This table covers 12 crystals of space group Pmmm. The columns give density of states near the Fermi level, formation energy and density, calculated with r2SCAN in VASP 6.6.1.

| crystal | DOS within 0.2 eV of the Fermi level (states/eV per atom) | formation energy (eV/atom) | density (g/cm³) |
|---|---|---|---|
| HfTi2MoSi4 | 0.52 | -0.372 | 6.611 |
| Ti3MoSi4 | 0.55 | -0.417 | 5.072 |
| ZrTiSi2 | 0.46 | -0.506 | 4.999 |
| TiTaW6 | 0.51 | -0.065 | 17.126 |
| AlCu3 | 0.27 | -0.153 | 7.433 |
| Ti3WSi2Ge2 | 0.49 | -0.283 | 7.248 |
| Ti2VMoSi4 | 0.55 | -0.369 | 5.254 |
| Ti3NbSi2Ge2 | 0.54 | -0.444 | 5.816 |
| InNiCuPd | 0.31 | -0.220 | 10.062 |
| CdHg2SnTe4 | 0.31 | -0.197 | 8.153 |
| Ti2NbVSi4 | 0.52 | -0.419 | 5.086 |
| BaSrNbPbO6 | 0.05 | -2.614 | 6.701 |

The density is highest for TiTaW6 (17.126 g/cm³) and lowest for ZrTiSi2 (4.999 g/cm³). Crystals with a higher density mostly have a higher formation energy as well.

BaSrNbPbO6 does not follow this. Its density is higher than that of Ti3MoSi4, 6.701 g/cm³ against 5.072 g/cm³. Yet its formation energy is lower: -2.614 eV/atom against -0.417 eV/atom. Compare HfTi2MoSi4 and BaSrNbPbO6. The density is 6.611 g/cm³ and 6.701 g/cm³, nearly equal. The formation energy is -0.372 eV/atom and -2.614 eV/atom, clearly different. For the 7 crystals that contain silicon, the density averages 5.727 g/cm³. For the remaining crystals it averages 9.895 g/cm³.